# Crystals that contain sulfur, calculated band gaps

This table gives 9 crystals that contain sulfur with their band gaps, calculated in GPAW with PBEsol+D3. All structures had been relaxed with r2SCAN before these calculations. The mean atomic mass is fixed by the formula and is not a result of the runs. Band gaps from PBEsol+D3 are usually smaller than measured ones. Some of these crystals exist only on paper, and calculations of this kind do not show which ones can be made.

| crystal | structure | band gap (eV) | mean atomic mass (u) |
|---|---|---|---|
| Mg5ZnS6 | C2/m | 1.778 | 32 |
| Ag2S | Pn-3m | 1.554 | 83 |
| Be3Cd3SeS5 | P3m1 | 1.527 | 50 |
| CsK5S6 | Amm2 | 1.421 | 43 |
| KS | P-62m | 1.388 | 36 |
| MgBeHgS3 | P3m1 | 1.246 | 55 |
| GaInS3 | R3c | 0.210 | 56 |
| CdHgSeS | I-4m2 | 0.000 | 106 |
| ZnHgTeS | P3m1 | 0.000 | 106 |

Crystals with a higher mean atomic mass mostly have a smaller band gap, with some exceptions. Compare Ag2S and KS. Ag2S has a higher mean atomic mass (83 u vs 36 u), but its band gap is larger: 1.554 eV vs 1.388 eV. For the 3 crystals that contain mercury, mean band gap is 0.415 eV. For all others it is 1.313 eV. With mean atomic mass at 55 u for MgBeHgS3 and 56 u for GaInS3, band gap still separates them: 1.246 eV and 0.210 eV.